# Volume per atom, Poisson's ratio and Debye temperature calculated for crystals that contain phosphorus

For 10 crystals that contain phosphorus, the volume per atom, Poisson's ratio and Debye temperature were calculated with PET-OMAD-S, using UPET. The results are given in the table below.

| crystal | volume per atom (Å³) | Poisson's ratio | elastic Debye temperature (K) |
|---|---|---|---|
| GaP (rock salt) | 16.5 | 0.34 | 324 |
| LaScP2 (P4/mmm) | 23.0 | 0.31 | 322 |
| Al2Ga4P3N3 (P3m1) | 15.1 | 0.29 | 483 |
| Ga4Bi2SbP (I-42m) | 27.5 | 0.29 | 215 |
| GaInAsP (Pmm2) | 24.0 | 0.29 | 291 |
| Na3PSe3 (P2_13) | 24.3 | 0.28 | 204 |
| AlGaAsP (I2_12_12_1) | 21.5 | 0.27 | 380 |
| Ta2PC (P6_3/mmc) | 13.3 | 0.26 | 456 |
| CaNi2P2 (I4/mmm) | 13.8 | 0.25 | 519 |
| Ca2PCl (R-3m) | 24.5 | 0.25 | 344 |

The largest volume per atom in the table belongs to Ga4Bi2SbP (27.5 Å³), and the smallest belongs to Ta2PC (13.3 Å³). The Debye temperature and the volume per atom mostly move in opposite directions. A crystal with a higher Debye temperature usually has a smaller volume per atom. One exception: Ca2PCl has a higher Debye temperature than LaScP2 (344 K against 322 K), while the volume per atom of Ca2PCl is larger (24.5 Å³ against 23.0 Å³). Two crystals with nearly equal Debye temperature are GaP (324 K) and LaScP2 (322 K). Their volume per atom still differs clearly: 16.5 Å³ for GaP, 23.0 Å³ for LaScP2.